We start with 7 crystals of space group I4mm that contain oxygen. Their refractive index, density and lattice parameter a were calculated with r2SCAN in the unnamed code, and the table shows the results.

```
crystal     long-wavelength refractive index  density (g/cm³)   a (Å)
Ac4BrCl3O4                               2.0             7.26  6.0406
Th4Se3SO4                                2.7             9.23  5.6882
BaPb3O4                                  2.3             7.99  5.8546
Th4SeS3O4                                2.6             8.87  5.6463
Ac4Br3ClO4                               2.0             7.49  6.0731
ZrTiPb2O6                                2.5             7.94  5.6785
HfTiPb2O6                                2.5             9.15  5.6716
```

If you sort the table by density, you will find that a higher density generally means a higher refractive index. One exception is worth pointing out: BaPb3O4 has a higher density than ZrTiPb2O6 (7.99 g/cm³ against 7.94 g/cm³), but its refractive index is lower, 2.3 compared with 2.5.